**Table of elastic constant C12 and density for crystals that contain cobalt**

Each of the 14 crystals that contain cobalt below is given with its elastic constant C12 and density. These were calculated with MACE-MPA-0 in MACE 0.3.16.

```json
[
  {"crystal": "Co4PdSi10", "structure": "I4/mmm", "C12 (GPa)": 101, "density (g/cm³)": 5.094},
  {"crystal": "Co2NiRu", "structure": "R3m", "C12 (GPa)": 164, "density (g/cm³)": 9.676},
  {"crystal": "CoNiIrSi6", "structure": "I4mm", "C12 (GPa)": 113, "density (g/cm³)": 6.319},
  {"crystal": "Co2Ru4WMo", "structure": "P-6m2", "C12 (GPa)": 211, "density (g/cm³)": 12.178},
  {"crystal": "TaCo4W", "structure": "F-43m", "C12 (GPa)": 187, "density (g/cm³)": 13.450},
  {"crystal": "GaCo6PdN2", "structure": "P4/mmm", "C12 (GPa)": 158, "density (g/cm³)": 8.850},
  {"crystal": "TaCo2Ir", "structure": "P4/mmm", "C12 (GPa)": 236, "density (g/cm³)": 15.402},
  {"crystal": "Fe6CoNi5", "structure": "P4/mmm", "C12 (GPa)": 147, "density (g/cm³)": 8.328},
  {"crystal": "Mn3Ga2Co3", "structure": "R-3m", "C12 (GPa)": 96, "density (g/cm³)": 8.024},
  {"crystal": "FeCoNi2", "structure": "R3m", "C12 (GPa)": 147, "density (g/cm³)": 8.447},
  {"crystal": "MgCdCoO3", "structure": "P3m1", "C12 (GPa)": 82, "density (g/cm³)": 4.911},
  {"crystal": "Nb2Al3Co3", "structure": "P-4m2", "C12 (GPa)": 153, "density (g/cm³)": 6.648},
  {"crystal": "Cr3Co3Bi2", "structure": "P-6m2", "C12 (GPa)": 40, "density (g/cm³)": 10.247},
  {"crystal": "Ti3Co3Si2Ge", "structure": "P-6", "C12 (GPa)": 122, "density (g/cm³)": 6.265}
]
```

At 15.402 g/cm³, the density of TaCo2Ir is the highest here. The density of MgCdCoO3, 4.911 g/cm³, is the lowest. The density and the elastic constant C12 tend to go together. A higher density usually comes with a higher elastic constant C12. An exception is Cr3Co3Bi2. It has a higher density than Nb2Al3Co3 (10.247 g/cm³ and 6.648 g/cm³), yet a lower elastic constant C12 (40 GPa and 153 GPa). Crystals that contain silicon, 3 of them, have a mean density of 5.893 g/cm³. The remaining ones have a mean of 9.651 g/cm³.